# Outward shift of the neighbours, defect formation energy and density of states near the Fermi level for a set of point defects in crystals that contain hafnium

This table holds the outward shift of the neighbours, defect formation energy and density of states near the Fermi level of 15 point defects in crystals that contain hafnium. All values were computed in VASP 6.6.1 at the PBE level.

| crystal | crystal structure | defect | mean outward shift of neighbours (Å) | defect formation energy (eV) | DOS within 0.4 eV of the Fermi level (states/eV per atom) |
|---|---|---|---|---|---|
| Hf4TiN5 | R-3m | Hf vacancy (site 2 of 2), cell of 29 atoms | 0.085 | 2.2 | 0.3 |
| HfNb2VC4 | R3m | Nb vacancy (site 1 of 2), cell of 31 atoms | 0.015 | 5.0 | 0.3 |
| ZrHfH4 | C2/m | Hf-on-Zr antisite, cell of 24 atoms | −0.026 | 0.3 | 0.2 |
| ZrHf2CN2 | I4/mmm | Zr vacancy, cell of 29 atoms | 0.059 | 5.4 | 0.2 |
| ZrHf3N4 | P4/mmm | Zr vacancy, cell of 31 atoms | 0.045 | 2.2 | 0.3 |
| HfWN2 | P-6m2 | N vacancy (next to 2 Hf and 3 W), cell of 31 atoms | 0.041 | 1.4 | 0.4 |
| Zr3Hf3CN5 | Cm | Hf vacancy (site 1 of 3), cell of 35 atoms | 0.121 | 4.7 | 0.3 |
| Hf3CN2 | P-3m1 | Hf vacancy (next to 3 C and 3 N), +0.8% biaxial strain in the (0001) plane, cell of 23 atoms | 0.100 | 4.4 | 0.2 |
| HfTiN | Pmn2_1 | Ti-on-Hf antisite, cell of 24 atoms | −0.052 | −0.1 | 0.5 |
| ZrHfN2 | I4_1/amd | Zr vacancy, cell of 31 atoms | 0.055 | 2.4 | 0.3 |
| HfCo2Si2 | I4/mmm | Co vacancy, −1.5% biaxial strain in the (001) plane, cell of 24 atoms | −0.249 | 1.5 | 0.6 |
| ZrHfW4 | F-43m | W-on-Hf antisite, cell of 24 atoms | −0.012 | 1.7 | 0.5 |
| Hf2TiCN2 | P-3m1 | C vacancy, cell of 23 atoms | 0.050 | 1.9 | 0.4 |
| Hf2Al3Cu | R-3m | Cu-on-Al antisite, cell of 24 atoms | −0.048 | 0.6 | 0.8 |
| ZrHfC2 | P4/mmm | Hf vacancy, cell of 31 atoms | 0.111 | 9.0 | 0.3 |

The largest outward shift of the neighbours in the set belongs to the Hf vacancy in Zr3Hf3CN5 at 0.121 Å, the smallest to the Co vacancy in HfCo2Si2 at −0.249 Å. In most cases a crystal whose defect formation energy is higher than another's also has an outward shift of the neighbours that is larger. This does not hold for the Nb vacancy in HfNb2VC4 against the Hf vacancy in Hf4TiN5. With 5.0 eV its defect formation energy is higher than the 2.2 eV of the Hf vacancy in Hf4TiN5, but its outward shift of the neighbours is smaller: 0.015 Å compared with 0.085 Å. Averaged over the 6 crystals that contain carbon, the outward shift of the neighbours is 0.076 Å. Over the rest it is −0.018 Å.